Below are 11 crystals of space group R3. For each one, the table shows the shear modulus, density and minimum optical phonon frequency that come out of our MACE-MPA-0 calculations in MACE 0.3.16.

```
crystal,shear modulus (GPa),density (g/cm³),min. optical phonon at Γ (cm⁻¹)
Pd4Si3Ge,16.54,8.30,69
Na3TaH6O7,20.05,3.46,117
ZnCuPb2O6,32.33,8.47,94
Ni4SiGe3,35.90,7.95,104
ScRuBi2O6,40.67,8.11,63
La3ScO6,43.63,5.19,93
Ti2MnCdO6,56.19,5.07,127
Li2ZrMoO6,56.97,4.38,133
NiSbO3,57.49,6.23,108
Li2TiWO6,61.47,5.38,142
Co3NiSi3Ge,97.85,7.25,152
```

Minimum optical phonon frequency and shear modulus tend to move together here: a higher minimum optical phonon frequency usually comes with a higher shear modulus. One exception shows up with Na3TaH6O7 and La3ScO6: Na3TaH6O7 has the higher minimum optical phonon frequency (117 cm⁻¹ against 93 cm⁻¹), and still its shear modulus is lower, 20.05 GPa against 43.63 GPa. Averaging the shear modulus over the 3 crystals that contain nickel gives 63.75 GPa. Over the remaining crystals it gives 40.98 GPa. Co3NiSi3Ge has the highest shear modulus in the table, 97.85 GPa, and Pd4Si3Ge has the lowest, 16.54 GPa.

These results leave open whether every crystal in the list can be made, and some of them exist only on paper.